We calculated the mean nearest-neighbour distance, Debye temperature and elastic constant C33 of 10 crystals of space group P4/mmm with SevenNet-l3i5 in SevenNet 0.13.0. The results are collected in the table below.

| crystal | mean nearest-neighbour distance (Å) | elastic Debye temperature (K) | C33 (GPa) |
|---|---|---|---|
| Sr2ZrRuO6 | 2.19 | 513 | 291.50 |
| Zr3HfN4 | 2.26 | 540 | 463.55 |
| Rb2Zr2O5 | 2.27 | 362 | 102.36 |
| Ca3HgO4 | 2.41 | 429 | 182.37 |
| Al4CuAg | 2.54 | 319 | 94.24 |
| Ba3CdP2O | 2.58 | 181 | 95.67 |
| CaCuSe2 | 2.61 | 200 | 60.45 |
| MnCrSe2 | 2.67 | 259 | 87.47 |
| Ca2ZnCdS4 | 2.77 | 351 | 121.02 |
| SnPb3Te3S | 3.11 | 173 | 101.13 |

Of all crystals in the table, SnPb3Te3S has the largest mean nearest-neighbour distance and Sr2ZrRuO6 the smallest. The mean nearest-neighbour distance and the Debye temperature tend to move in opposite directions: a larger mean nearest-neighbour distance usually goes with a lower Debye temperature. The tendency does not hold for Ca2ZnCdS4 and Ba3CdP2O. For Ca2ZnCdS4, the mean nearest-neighbour distance is 2.77 Å and the Debye temperature is 351 K. For Ba3CdP2O, they are 2.58 Å and 181 K. So Ca2ZnCdS4 has the larger mean nearest-neighbour distance but the higher Debye temperature. The mean nearest-neighbour distance of Zr3HfN4 is 2.26 Å and that of Rb2Zr2O5 is 2.27 Å, almost the same. Their Debye temperatures, 540 K and 362 K, differ clearly.